### Table of Debye temperature, lattice parameter a and bulk modulus for crystals of space group P-43m that contain iodine

Listed here are 6 crystals of space group P-43m that contain iodine together with their Debye temperature, lattice parameter a and bulk modulus, which were obtained from PET-OMAD-S calculations in UPET.

\begin{tabular}{lrrr}
\hline
crystal & elastic Debye temperature (K) & a (Å) & bulk modulus (GPa) \\
\hline
Cu3AgI4 & 151.10 & 6.08 & 44 \\
CuAg3I4 & 118.17 & 6.33 & 36 \\
Cu4I3Cl & 194.38 & 5.79 & 50 \\
Cu4ICl3 & 190.64 & 5.46 & 57 \\
Cu4IBr3 & 177.82 & 5.68 & 52 \\
Cu4I3Br & 184.65 & 5.87 & 49 \\
\hline
\end{tabular}

If the table is arranged by lattice parameter a, the bulk modulus follows precisely the reverse order throughout. Across the table, the lattice parameter a ranges from 5.46 Å for Cu4ICl3 to 6.33 Å for CuAg3I4.